**Volume per atom, density and formation energy for a set of crystals that contain zinc**

This table gives calculated values of volume per atom, density and formation energy for 9 crystals that contain zinc. The calculations were done with SevenNet-0 in SevenNet.

```
crystal             volume per atom (Å³)  density (g/cm³)  formation energy (eV/atom)
Mg3ZnS4 (Cmmm)                    17.531             3.16                     -1.1837
KZn2 (cubic Laves)                23.829             3.95                      0.0541
MgZn3O4 (Pmn2_1)                  12.360             4.78                     -1.7719
MgZnSnSe4 (C2/m)                  25.251             4.93                     -0.5782
MgZn5O6 (P3m1)                    12.379             5.00                     -1.6725
ZnCdCu2F8 (I422)                  12.006             5.27                     -1.8163
SrZn2Sb2 (P-3m1)                  28.030             5.47                     -0.4897
Zn4Cu4AsP3 (P-43m)                15.633             6.05                     -0.0809
ZnSb (Pbca)                       25.253             6.15                     -0.0224
```

Of the crystals in the table, KZn2 has the highest formation energy, at 0.0541 eV/atom, and ZnCdCu2F8 has the lowest, at -1.8163 eV/atom. In most cases, a crystal whose formation energy is higher also has a larger volume per atom. Compare KZn2 with SrZn2Sb2. Although KZn2 has the higher formation energy of the two (0.0541 eV/atom and -0.4897 eV/atom), its volume per atom of 23.829 Å³ is smaller than the 28.030 Å³ of SrZn2Sb2. Comparing Zn4Cu4AsP3 with MgZnSnSe4 gives another counter-example. Of the two, Zn4Cu4AsP3 has the higher formation energy, -0.0809 eV/atom rather than -0.5782 eV/atom, and yet the volume per atom of Zn4Cu4AsP3, 15.633 Å³, is smaller than the 25.251 Å³ found for MgZnSnSe4. If we pick out the 4 crystals that contain magnesium, their average formation energy is -1.3016 eV/atom. For the others, it is -0.4710 eV/atom.